## Calculated maximum shift of a host atom and maximum gap near the Fermi level for hydrogen interstitials

The table below lists the maximum shift of a host atom and maximum gap near the Fermi level of 15 hydrogen interstitials, all calculated with rev-vdW-DF2 in VASP.

| crystal | crystal structure | defect | max. shift of a host atom (Å) | max. gap near the Fermi level (eV) |
|---|---|---|---|---|
| NiPO3 | C2/m | H interstitial, cell of 31 atoms | 0.7 | 0.33 |
| MoSeS | P-3m1 | H interstitial, +3.6% biaxial strain in the (0001) plane, cell of 25 atoms | 0.0 | 0.27 |
| MnPS3 | C2/m | H interstitial, cell of 31 atoms | 0.3 | 0.59 |
| Sn3Se5S | P31m | H interstitial, cell of 28 atoms | 0.2 | 0.36 |
| GeSnO2 | P4/nmm | H interstitial, −0.75% biaxial strain in the (001) plane, cell of 33 atoms | 0.4 | 0.87 |
| AlB3N4 | Pm | H interstitial, cell of 33 atoms | 0.1 | 2.60 |
| MnH2O2 | C2/m | H interstitial, cell of 31 atoms | 0.8 | 0.47 |
| WMoO6 | Amm2 | H interstitial, cell of 33 atoms | 0.6 | 0.39 |
| MoTeSe | P-6m2 | H interstitial, cell of 25 atoms | 0.0 | 0.38 |
| WMo3Te6Se2 | Pmm2 | H interstitial, cell of 25 atoms | 0.1 | 0.55 |
| W4Te7Se | Pm | H interstitial, cell of 25 atoms | 0.1 | 0.62 |
| SnS2 | CdI2 type | H interstitial, cell of 28 atoms | 0.2 | 1.00 |
| GeC | P6_3/mmc | H interstitial, cell of 37 atoms | 0.2 | 0.25 |
| WMo3Te8 | Pmm2 | H interstitial, cell of 25 atoms | 0.2 | 0.40 |
| C | R-3m | H interstitial, −0.75% biaxial strain in the (0001) plane, cell of 33 atoms | 0.3 | 0.29 |

Comparing maximum gap near the Fermi level and maximum shift of a host atom in this table, no clear relation between the two appears. The largest maximum gap near the Fermi level belongs to the H interstitial in AlB3N4, at 2.60 eV. At the other end sits the H interstitial in GeC, whose maximum gap near the Fermi level of 0.25 eV is the smallest in the table.